## Data for crystals of space group Pm-3m that contain nitrogen: transverse speed of sound, Poisson's ratio and Young's modulus

The table below lists the transverse speed of sound, Poisson's ratio and Young's modulus of 16 crystals of space group Pm-3m that contain nitrogen, as calculated with MACE-MPA-0 in MACE.

```
crystal	transverse speed of sound (km/s)	Poisson's ratio	Young's modulus (GPa)
Ca3AsN	3.80	0.21	112.0
La4AsN3	2.94	0.26	140.4
Y3InN	3.16	0.22	141.6
Nb3InN4	2.67	0.41	162.7
GaFe3N	3.02	0.32	189.2
TiIn3N4	3.29	0.30	210.8
HfCr3N4	3.22	0.33	228.8
Fe3NiN	3.50	0.30	242.8
Cr4CN3	3.91	0.30	262.8
Sc4CN3	5.69	0.19	312.5
ZrHf3N4	3.23	0.30	327.4
Hf3VN4	3.32	0.29	340.5
ScAl3N4	6.14	0.22	368.2
HfTi3N4	4.40	0.26	375.8
Hf4CN3	3.59	0.26	441.1
Zr4C3N	5.33	0.21	461.0
```

ScAl3N4 is found to have the highest transverse speed of sound in the table (6.14 km/s), while Nb3InN4 has the lowest (2.67 km/s). As a rule, the crystals with the higher transverse speed of sound are also those with the higher Young's modulus. An exception is found in Ca3AsN and HfCr3N4: Ca3AsN has the higher transverse speed of sound of the two (3.80 km/s against 3.22 km/s), yet its Young's modulus is lower than that of HfCr3N4 (112.0 GPa against 228.8 GPa). A further exception is given by Sc4CN3 and Hf4CN3. The higher transverse speed of sound is found for Sc4CN3 (5.69 km/s against 3.59 km/s), yet its Young's modulus (312.5 GPa) is lower than that of Hf4CN3 (441.1 GPa). The mean transverse speed of sound is 4.63 km/s among the 4 crystals that contain carbon and 3.56 km/s among those that do not.